Computed density of states near the Fermi level and work function for a set of films with (101) faces

Listed below are 13 films with (101) faces together with their density of states near the Fermi level and work function. Each value comes from a calculation with PBEsol in CP2K 2026.2. The structures used here come from an earlier relaxation with r2SCAN.

| crystal | crystal structure | film | DOS within 0.2 eV of the Fermi level (states/eV per atom) | work function (eV) |
|---|---|---|---|---|
| Zr4AgAu(101) | P4/mmm | 12.5 Å | 0.85 | 3.403 |
| TiNb2Mo3(101) | P4/mmm | 12.0 Å | 1.10 | 3.785 |
| Nb8Au(101) | I4/mmm | 6.4 Å | 1.13 | 3.795 |
| Zr2Ir(101) | I4/mcm | 6.4 Å | 1.17 | 3.958 |
| Zr2Rh(101) | I4/mcm | 6.3 Å | 1.36 | 3.981 |
| WMo8(101) | I4/mmm | 8.9 Å | 0.92 | 4.053 |
| Nb2Ni(101) | I4/mcm | 11.4 Å | 1.16 | 4.234 |
| BaRu2As2(101) | I4/mmm | 7.8 Å | 0.91 | 4.235 |
| Cd(101) | I4/mmm | 13.9 Å | 0.41 | 4.236 |
| BaIr2B2(101) | I4/mmm | 7.4 Å | 0.49 | 4.305 |
| Al2Cu(101) | I4/mcm | 3.8 Å | 0.52 | 4.570 |
| NiMo2(101) | I4/mcm | 7.4 Å | 1.13 | 4.739 |
| NbRh(101) | P4/mmm | 6.8 Å | 1.18 | 4.769 |

Knowing the work function of a crystal in this table says little about its density of states near the Fermi level. The work function of BaRu2As2(101) (4.235 eV) is close to that of Cd(101) (4.236 eV), but the density of states near the Fermi level is clearly different, at 0.91 states/eV per atom against 0.41 states/eV per atom.